The table lists the change in volume per atom and distance to the site's neighbours of 17 sodium-doped crystals, as calculated with r2SCAN in VASP 6.6.1.

```
crystal   crystal structure                      defect  change in volume (%)  mean distance to neighbours (Å)
CaB2S4                 Cccm  Na-doped, cell of 42 atoms                   0.0                           2.9836
In                      bcc  Na-doped, cell of 32 atoms                  -0.1                           3.3658
LiTaS2             P6_3/mmc  Na-doped, cell of 32 atoms                   1.9                           2.6374
Sr3Sc2O6             I4/mmm  Na-doped, cell of 33 atoms                  -0.4                           2.6646
Pb6Te5Se              P-3m1  Na-doped, cell of 36 atoms                  -1.0                           3.2033
CaB6                  Pm-3m  Na-doped, cell of 28 atoms                   0.1                           3.0425
Ir                      fcc  Na-doped, cell of 27 atoms                   0.2                           2.7330
K4HgP2                 R-3m  Na-doped, cell of 28 atoms                  -1.7                           3.5873
CoSi2              fluorite  Na-doped, cell of 24 atoms                   2.9                           2.4385
SiC                  P6_3mc  Na-doped, cell of 32 atoms                   2.8                           2.2212
SrZrPI                  R3m  Na-doped, cell of 28 atoms                  -1.0                           2.8516
GaN                wurtzite  Na-doped, cell of 36 atoms                   2.0                           2.2257
ZnO                wurtzite  Na-doped, cell of 36 atoms                   0.9                           2.1885
CaLa2S4               I-42d  Na-doped, cell of 28 atoms                  -0.1                           3.0704
InAs            zinc blende  Na-doped, cell of 32 atoms                   0.8                           2.7593
MgO               rock salt  Na-doped, cell of 32 atoms                   1.6                           2.2101
K3NbO8                I-42m  Na-doped, cell of 48 atoms                  -1.7                           2.6846
```

Among the crystals listed, Na-doped K4HgP2 has the largest distance to the site's neighbours, at 3.5873 Å, and Na-doped ZnO the smallest, at 2.1885 Å. A larger distance to the site's neighbours is in general accompanied by a smaller change in volume per atom. One departure is seen for Na-doped In, whose distance to the site's neighbours of 3.3658 Å is larger than the 2.6846 Å of Na-doped K3NbO8, while its change in volume per atom of -0.1 % is larger than the -1.7 % of Na-doped K3NbO8. A further exception is formed by Na-doped CaB6 and Na-doped Sr3Sc2O6: Na-doped CaB6 has the larger distance to the site's neighbours of the two (3.0425 Å against 2.6646 Å), yet its change in volume per atom is larger than that of Na-doped Sr3Sc2O6 (0.1 % against -0.4 %). Although the distance to the site's neighbours is almost equal for Na-doped LiTaS2 (2.6374 Å) and Na-doped K3NbO8 (2.6846 Å), the change in volume per atom differs markedly, being 1.9 % and -1.7 % respectively. The 4 crystals that contain oxygen have a mean distance to the site's neighbours of 2.4369 Å, against 2.8554 Å for the remaining ones.